### Elastic constant C13, mean nearest-neighbour distance and elastic constant C11 of crystals of space group P3m1

Listed: 14 crystals of space group P3m1, with their elastic constant C13, mean nearest-neighbour distance and elastic constant C11 from MACE-MPA-0 calculations in MACE 0.3.16.

| crystal | C13 (GPa) | mean nearest-neighbour distance (Å) | C11 (GPa) |
|---|---|---|---|
| CdPbTeSe | 19.6 | 2.8668 | 36.4 |
| Mg2Cd2TeS3 | 32.1 | 2.5470 | 62.0 |
| Al2In4Sb3P3 | 34.2 | 2.5934 | 90.4 |
| Si11Sn | 39.3 | 2.3958 | 136.4 |
| Zn2HgS3 | 39.4 | 2.4033 | 93.3 |
| In6Sb2P3N | 41.5 | 2.5326 | 75.8 |
| YGaAs2 | 43.5 | 2.5678 | 63.3 |
| NiAuSnSb | 58.1 | 2.6748 | 127.2 |
| GaB2As2P | 58.9 | 2.0741 | 167.3 |
| ZrHfNbPb3O9 | 81.1 | 2.1075 | 206.5 |
| CdGeN2 | 94.9 | 1.9483 | 148.7 |
| HfTa3C2O2 | 155.4 | 2.2446 | 370.0 |
| ZrHf2WN4 | 156.9 | 2.2376 | 429.8 |
| Ta3Nb3C4 | 185.5 | 2.1967 | 424.6 |

The elastic constant C13 tends to be higher where the elastic constant C11 is higher. Counterexample: Si11Sn and YGaAs2. Elastic constant C11: 136.4 GPa and 63.3 GPa. Elastic constant C13: 39.3 GPa and 43.5 GPa. So Si11Sn has the higher elastic constant C11 and yet the lower elastic constant C13. The elastic constant C11 is highest for ZrHf2WN4 (429.8 GPa) and lowest for CdPbTeSe (36.4 GPa).